Calculated maximum atomic spin moment and gap between filled and empty levels for point defects in crystals that contain potassium

The table lists the maximum atomic spin moment and gap between filled and empty levels of 11 point defects in crystals that contain potassium, all calculated with HSE06 in the unnamed plane-wave code. The crystal structures had been relaxed beforehand with PBEsol.

```
crystal      crystal structure                             defect  max. spin moment of an atom (μB)  gap between filled and empty levels (eV)
KMgP                    P4/nmm        K vacancy, cell of 23 atoms                               0.1                                       0.0
KLi4NbO5                   P-1          W-doped, cell of 44 atoms                               0.4                                       1.8
K2TiF6                   P-3m1   F interstitial, cell of 28 atoms                               0.5                                       2.0
KNaTa2O6                P4/mmm          N-doped, cell of 40 atoms                               0.6                                       2.0
K2NbSbO6                  Pmm2       Sb vacancy, cell of 39 atoms                               0.8                                       0.0
KInTe2                  I4/mcm         Ti-doped, cell of 32 atoms                               0.9                                       1.5
K2Ag2SiGeO6                 C2         Ni-doped, cell of 36 atoms                               0.9                                       1.8
KLaTi2O6                  Amm2       Ti vacancy, cell of 39 atoms                               0.9                                       0.0
K4IrO4                    I4/m  Ir interstitial, cell of 37 atoms                               1.2                                       0.9
K6MnO4                  P6_3mc       Mn vacancy, cell of 43 atoms                               3.9                                       1.3
K2MnF4                  I4/mmm   H interstitial, cell of 29 atoms                               4.2                                       2.5
```

As far as this table goes, the gap between filled and empty levels does not follow the maximum atomic spin moment in any clear way.